The table lists work function, surface energy and mean nearest-neighbour distance for 9 films with (110) faces, all calculated with r2SCAN in the unnamed plane-wave code.

| crystal | crystal structure | film | work function (eV) | surface energy (J/m²) | mean nearest-neighbour distance (Å) |
|---|---|---|---|---|---|
| Ra(110) | bcc | 17.9 Å | 2.3 | 0.27 | 4.517 |
| In(110) | bcc | 13.2 Å | 3.9 | 0.37 | 3.197 |
| MgTiTlAg(110) | F-43m | 9.6 Å | 4.2 | 0.91 | 2.819 |
| Al2Cu(110) | antifluorite | 16.4 Å | 4.6 | 1.45 | 2.475 |
| Zr2CN(110) | P4/mmm | 6.9 Å | 2.8 | 1.62 | 2.265 |
| TaAlCu2(110) | P4/mmm | 8.1 Å | 4.4 | 1.97 | 2.530 |
| Pt5Rh(110) | P4/mmm | 7.8 Å | 5.6 | 2.14 | 2.703 |
| Ta8Co(110) | I4/mmm | 13.5 Å | 4.9 | 2.68 | 2.729 |
| TiTa4Mo5(110) | P4/mmm | 4.5 Å | 4.6 | 2.82 | 2.637 |

Set side by side, surface energy and work function mostly move in the same direction, a higher surface energy going with a larger work function. Not every pair follows the tendency. The surface energy of Zr2CN(110) is higher than that of MgTiTlAg(110) (1.62 J/m² versus 0.91 J/m²), while its work function of 2.8 eV is smaller than the 4.2 eV of MgTiTlAg(110). At the top of the range sits Pt5Rh(110), with a work function of 5.6 eV. Ra(110) is at the bottom with 2.3 eV.